**A table of computed shear modulus and volume per atom for crystals of 5 elements**

Computed values of the shear modulus and volume per atom are given for 15 crystals of 5 elements. We used SevenNet-l3i5 within SevenNet.

```
crystal                 shear modulus (GPa)  volume per atom (Å³)
HfSiGeSnO8 (Imm2)                     112.7                  10.7
HfSiGeSnO8 (Pmmm)                     100.6                  10.9
ZnGa2In2CuO8 (Pm)                      44.6                  12.1
Al12Ni2Rh6IrRu3 (Fmm2)                 61.8                  13.3
Al6NiRh3IrRu (Fmmm)                    56.5                  13.4
LuYSiGeO7 (P1)                         54.0                  13.6
BaSrScTaO6 (F-43m)                     86.6                  14.0
TiCrCoNiSb2 (R3m)                      43.8                  17.2
Co3Ni3Sn4Te3S (Cm)                     23.5                  18.9
TaNb3Ge4Sn2Sb2 (I4mm)                  60.3                  19.1
Ga5InSb3AsP2 (Cm)                      26.2                  26.3
Al2GaInSb2As2 (Pm)                     21.6                  28.2
ZnCd2Hg3Te3Se3 (Cm)                    11.9                  32.3
ZnCdHg4Te3Se3 (Cm)                     11.8                  32.5
AlGa2Cd3Bi3Te3 (Cm)                    11.5                  35.0
```

- A larger volume per atom usually goes with a lower shear modulus in this set.
- Compare BaSrScTaO6 with ZnGa2In2CuO8. The volume per atom is larger for BaSrScTaO6 (14.0 Å³ against 12.1 Å³). The shear modulus is higher for BaSrScTaO6 (86.6 GPa against 44.6 GPa).
- AlGa2Cd3Bi3Te3 has the largest volume per atom in the table, at 35.0 Å³. HfSiGeSnO8 (Imm2) has the smallest, at 10.7 Å³.

The results say nothing about whether all of these crystals can be made. Several may exist only on paper.